# Results for crystals that contain mercury: formation energy and density

Using GPAW 26.7.0 at the r2SCAN+D3(BJ) level, I obtained the formation energy and density of 12 crystals that contain mercury, as listed below.

\begin{tabular}{lrrr}
\hline
crystal & structure & formation energy (eV/atom) & density (g/cm³) \\
\hline
HgI & I4/mmm & -0.51 & 7.620 \\
HgI & wurtzite & -0.18 & 7.058 \\
Hg2ICl & I4mm & -0.62 & 7.367 \\
HgBr & wurtzite & -0.26 & 7.453 \\
Zn2HgS3 & P3m1 & -0.76 & 5.583 \\
ZnHgSeS & P3m1 & -0.57 & 6.527 \\
Hg3Bi2S2Cl8 & C2/m & -0.95 & 5.699 \\
HgCdTe2 & P-4m2 & -0.36 & 6.815 \\
HgCl & I4/mmm & -0.75 & 7.223 \\
HgBr & I4/mmm & -0.67 & 7.670 \\
Hg2SO4 & P2/c & -1.07 & 7.070 \\
Ga4Hg4Se7S & P3m1 & -0.24 & 6.944 \\
\hline
\end{tabular}

Knowing the density of a crystal in this table tells me little about its formation energy. I average the formation energy separately: -0.77 eV/atom for the 3 crystals that contain chlorine, and -0.51 eV/atom for the rest.